Formation energy and band gap in crystals of space group C2

With PBEsol in VASP 6.6.1, we calculate the formation energy and band gap of 15 crystals of space group C2 and list them below. The column of mean atomic mass needs no calculation. We read it off the formula.

| crystal | formation energy (eV/atom) | band gap (eV) | mean atomic mass (u) |
|---|---|---|---|
| Cd2Pb2Sb3P | 0.127 | 0.0 | 129 |
| Hg2GeSnAs2P2 | 0.023 | 0.0 | 101 |
| Si3Pb3N8 | 0.007 | 0.0 | 58 |
| RhRu | 0.006 | 0.0 | 102 |
| Cu5Au3O4 | −0.228 | 0.3 | 81 |
| SiSnS4 | −0.406 | 1.6 | 46 |
| In2CdSe2S2 | −0.559 | 1.1 | 81 |
| MgIn2Se2S2 | −0.755 | 1.5 | 68 |
| AlGa3Cd2S8 | −0.768 | 2.3 | 51 |
| Ta4AsP3 | −0.902 | 0.0 | 111 |
| V2MnCrO7 | −2.156 | 0.0 | 29 |
| ZrWBi2O8 | −2.179 | 2.0 | 68 |
| KNa2Ti2AgO6 | −2.224 | 1.8 | 32 |
| B3SbO6 | −2.232 | 3.9 | 25 |
| Si3CO8 | −2.373 | 5.8 | 19 |

We find the highest formation energy for Cd2Pb2Sb3P, at 0.127 eV/atom, and the lowest formation energy for Si3CO8, at −2.373 eV/atom. The band gap and the formation energy mostly move in opposite directions in this table. SiSnS4 and V2MnCrO7 break the tendency. The band gap is larger for SiSnS4 (1.6 eV, against 0.0 eV), while the formation energy is higher for SiSnS4 (−0.406 eV/atom, against −2.156 eV/atom). We find a further counterexample in Cu5Au3O4 and Ta4AsP3. The band gap of Cu5Au3O4 is larger (0.3 eV compared with 0.0 eV), but the formation energy of Cu5Au3O4 is higher than that of Ta4AsP3, at −0.228 eV/atom against −0.902 eV/atom. The 6 crystals that contain oxygen have a mean formation energy of −1.899 eV/atom, while the others average −0.359 eV/atom.

These calculations do not show which of the crystals can actually be made, and some are known only on paper.